**Overview of band gap, mean nearest-neighbour distance and ionisation energy in films with (001) faces**

The following 10 films with (001) faces were calculated with LDA in CP2K. The table gives their band gap, mean nearest-neighbour distance and ionisation energy.

```
crystal        crystal structure                     film  band gap (eV)  mean nearest-neighbour distance (Å)  ionisation energy (eV)
Al2Ge2O7(001)               C2/c                   13.7 Å          3.656                                1.722                     8.1
NaAsF6(001)                    –    8 Å, F at the surface          5.196                                1.797                     9.9
TiO2(001)                   C2/m                   12.5 Å          2.508                                1.837                     7.2
AlN(001)               rock salt                   10.1 Å          3.590                                1.993                     5.0
Sc2Al3N5(001)                  –  10 Å, Sc at the surface          0.298                                2.004                     2.9
NaSbO2(001)                 C2/c                    8.7 Å          1.609                                2.053                     4.8
MgZnCdO3(001)                  –   9 Å, Cd at the surface          0.146                                2.094                     4.8
YN(001)                        –    7 Å, Y at the surface          0.159                                2.317                     3.6
CdBiS2Cl(001)               Pnma                   12.5 Å          0.862                                2.545                     5.3
PbS(001)               rock salt                   11.7 Å          1.027                                2.684                     4.6
```

As a rule, the band gap rises as the ionisation energy rises, although individual crystals deviate. Compare MgZnCdO3(001) and Sc2Al3N5(001): the ionisation energy is 4.8 eV for MgZnCdO3(001) and 2.9 eV for Sc2Al3N5(001), so MgZnCdO3(001) has the higher ionisation energy. Its band gap is nevertheless smaller, at 0.146 eV against 0.298 eV. The comparison of CdBiS2Cl(001) with NaSbO2(001) gives another exception. Although CdBiS2Cl(001) has a higher ionisation energy (5.3 eV versus 4.8 eV), its band gap is smaller: 0.862 eV against 1.609 eV for NaSbO2(001). The 3 crystals that contain nitrogen have a mean ionisation energy of 3.8 eV, against 6.4 eV for the others.